**Mean nearest-neighbour distance and band gap of crystals of space group P-1**

Calculated values of the mean nearest-neighbour distance and band gap for 15 crystals of space group P-1 are collected in the table. The calculations used PBEsol in GPAW. The mean atomic mass is not a result of the calculations. It follows directly from the formula. Usually, the band gaps calculated with PBEsol fall below the measured ones.

```
crystal        mean nearest-neighbour distance (Å)  mean atomic mass (u)  band gap (eV)
Ge2Sb2Te5                                     2.87                114.09            0.0
K2SnSe3                                       2.79                 72.30            1.6
W3Mo                                          2.72                161.87            0.0
WSnTe2Se2                                     2.63                119.28            0.0
Rh2SbSe8                                      2.50                 87.21            0.0
PbBiP12                                       2.35                 56.28            0.0
PdPt3Se4S4                                    2.30                 94.65            0.6
Fe2SbAsS2                                     2.26                 62.08            0.6
ZrHfSn2O8                                     2.07                 52.93            2.6
Mg2ZnCoF8                                     2.00                 27.08            0.5
Mg4Zn2CoNiF16                                 2.00                 27.07            0.5
Mg2ZnNiF8                                     2.00                 27.06            1.6
FeCuPt2F12                                    1.96                 46.10            0.0
Na4SiO4                                       1.95                 20.45            3.3
AgGeF6                                        1.86                 36.81            0.0
```

In most cases, a crystal with a higher mean atomic mass also has a larger mean nearest-neighbour distance. The tendency does not hold for AgGeF6 and Mg2ZnNiF8: AgGeF6 has the higher mean atomic mass, 36.81 u against 27.06 u, but a smaller mean nearest-neighbour distance, 1.86 Å against 2.00 Å. Of all the crystals listed, Ge2Sb2Te5 has the largest mean nearest-neighbour distance (2.87 Å) and AgGeF6 the smallest (1.86 Å).